## Band gap, mean nearest-neighbour distance, electron affinity and surface energy of films that contain cadmium

For 9 films that contain cadmium, band gap, mean nearest-neighbour distance, electron affinity and surface energy were computed at the WC level with SIESTA, as listed below.

| crystal | crystal structure | film | band gap (eV) | mean nearest-neighbour distance (Å) | electron affinity (eV) | surface energy (J/m²) |
|---|---|---|---|---|---|---|
| CdZnS2(11-20) | P3m1 | 3.9 Å | 3.0 | 2.3223 | 3.230 | 0.4 |
| CdCN2(110) | I-42d | 3.4 Å | 2.8 | 1.4575 | 2.646 | 0.3 |
| Cd4PbS5(010) | C2/m | 3.9 Å | 1.9 | 2.5007 | 3.534 | 0.5 |
| ZnCdTeSe(11-20) | R3m | 6.6 Å | 1.7 | 2.5264 | 3.677 | 0.4 |
| CdS(110) | zinc blende | 12.4 Å | 1.6 | 2.4929 | 4.296 | 0.5 |
| CdSe(10-10) | wurtzite | 7.5 Å | 1.5 | 2.5892 | 4.271 | 0.3 |
| Li2ZnCdP2(11-20) | R3m | 8.4 Å | 1.3 | 2.4712 | 2.822 | 0.7 |
| CdSb(001) | Pbca | 8.5 Å | 0.6 | 2.7997 | 3.807 | 0.3 |
| CdSn2Te3(10-10) | P-3m1 | 11.6 Å | 0.3 | 2.9606 | 4.351 | 0.5 |

The mean nearest-neighbour distance is largest for CdSn2Te3(10-10) at 2.9606 Å and smallest for CdCN2(110) at 1.4575 Å. A larger mean nearest-neighbour distance tends to go with a larger electron affinity in this set. Counterexample: ZnCdTeSe(11-20), mean nearest-neighbour distance 2.5264 Å, electron affinity 3.677 eV, against CdS(110), mean nearest-neighbour distance 2.4929 Å, electron affinity 4.296 eV. The mean nearest-neighbour distance is larger for ZnCdTeSe(11-20), the electron affinity smaller. A pair close in mean nearest-neighbour distance is Cd4PbS5(010) and Li2ZnCdP2(11-20) (2.5007 Å, 2.4712 Å). Their electron affinities are 3.534 eV and 2.822 eV.